Crystals that contain gold: mean nearest-neighbour distance and elastic constant C11

For 9 crystals that contain gold, the mean nearest-neighbour distance and elastic constant C11 given here were calculated with MACE-MPA-0, using MACE 0.3.16.

| crystal | mean nearest-neighbour distance (Å) | C11 (GPa) |
|---|---|---|
| RbAu3Se2 (P-3m1) | 2.702 | 14.6 |
| ZnAu2SnTe4 (I-42m) | 2.740 | 46.8 |
| NaAuBrCl (R3m) | 2.647 | 48.5 |
| V4InAuSe8 (F-43m) | 2.550 | 76.9 |
| MnNiAuGe (F-43m) | 2.691 | 106.5 |
| InNiAgAu (F-43m) | 2.798 | 112.0 |
| HfAu (CsCl type) | 2.949 | 119.8 |
| LuAuSn (half-Heusler) | 2.875 | 141.3 |
| Th2Au3Pd (P-6m2) | 2.923 | 165.0 |

In general, a larger mean nearest-neighbour distance goes together with a higher elastic constant C11 in this set, although the relation is not strict. RbAu3Se2 and V4InAuSe8 illustrate that the relation is not strict: RbAu3Se2 has the larger mean nearest-neighbour distance of the two (2.702 Å against 2.550 Å), yet the lower elastic constant C11 (14.6 GPa against 76.9 GPa). RbAu3Se2 and MnNiAuGe have nearly the same mean nearest-neighbour distance, 2.702 Å and 2.691 Å, yet differ clearly in elastic constant C11, with 14.6 GPa against 106.5 GPa.